# Crystals that contain oxygen and their minimum direct gap and effective electron mass

The table below lists minimum direct gap and effective electron mass for 8 crystals that contain oxygen. All values were calculated with PBEsol in Quantum ESPRESSO 7.5. Before these calculations, the structures were relaxed with PBE.

| crystal | structure | minimum direct gap (eV) | electron mass (mₑ) |
|---|---|---|---|
| LaScO3 | P-3m1 | 2.97 | 1.683 |
| HfTiO4 | P2_1/c | 2.11 | 1.030 |
| TiO2 | Fd-3m | 3.23 | 0.942 |
| TiSiO4 | Cmmm | 1.04 | 0.814 |
| Al3BiO6 | R3 | 2.73 | 0.622 |
| AlNO4 | P3_121 | 5.40 | 0.562 |
| SiGeO4 | F-43m | 4.09 | 0.480 |
| Al2O3 | R-3c | 5.76 | 0.372 |

The effective electron mass ranges from 0.372 mₑ for Al2O3 to 1.683 mₑ for LaScO3. Effective electron mass and minimum direct gap mostly move in opposite directions. Where the effective electron mass is larger, the minimum direct gap is usually smaller. Against this, LaScO3 has a larger effective electron mass than TiSiO4 (1.683 mₑ against 0.814 mₑ). Its minimum direct gap, 2.97 eV, is larger than that of TiSiO4, 1.04 eV. 3 crystals in the table contain aluminium. Their mean effective electron mass is 0.519 mₑ, against 0.990 mₑ for the others.